### Computed net spin moments per atom for a set of crystals that contain nickel

Here we look at 6 crystals that contain nickel. Their net spin moments per atom, as listed below, are results of calculations with r2SCAN, performed in VASP. These calculations start from crystal structures that had been relaxed with PBE+U. Unlike the other columns, the mean atomic mass does not come from the calculations but from the formula of each crystal.

| crystal | structure | mean atomic mass (u) | net moment per atom (μB) |
|---|---|---|---|
| Ni3SbO6 | R3 | 39.38 | 0.50 |
| Mg3Ni2O6 | R-3c | 26.03 | 0.18 |
| Li4NiTeO6 | C2 | 25.84 | 0.17 |
| NiRhF5 | Cmcm | 36.66 | 0.00 |
| GaNi2BiO5 | Cmcm | 52.90 | 0.00 |
| NiAgSiO4 | P2_12_12_1 | 36.95 | 0.00 |

For the crystals listed, net spin moment per atom and mean atomic mass appear to be unrelated.